We calculate the elastic constant C12, elastic constant C33 and density of 11 crystals of space group P-42_1m with PBE, using the unnamed code, and collect the results in the table below.

```
crystal     C12 (GPa)  C33 (GPa)  density (g/cm³)
La2Si3N4O3      110.8     234.54             4.89
Y2Si3N4O3       116.2     268.36             4.22
Lu2Si3N4O3      122.7     279.49             6.35
TiRuO4          216.4     311.01             5.53
TiNbO4          185.9     374.78             4.97
AlGaTeO6        140.6     425.55             5.68
AlGaWO6         167.6     440.69             6.73
AlGaSeO6        139.9     447.38             5.20
ZrSiO4          145.3     522.14             4.86
SnSiO4          136.7     524.22             5.73
SiGeO4          149.9     593.50             5.14
```

In this table the elastic constant C33 does not follow the density in any clear way. A similar density does not guarantee a similar elastic constant C33: La2Si3N4O3 and ZrSiO4 have 4.89 g/cm³ and 4.86 g/cm³, but 234.54 GPa and 522.14 GPa.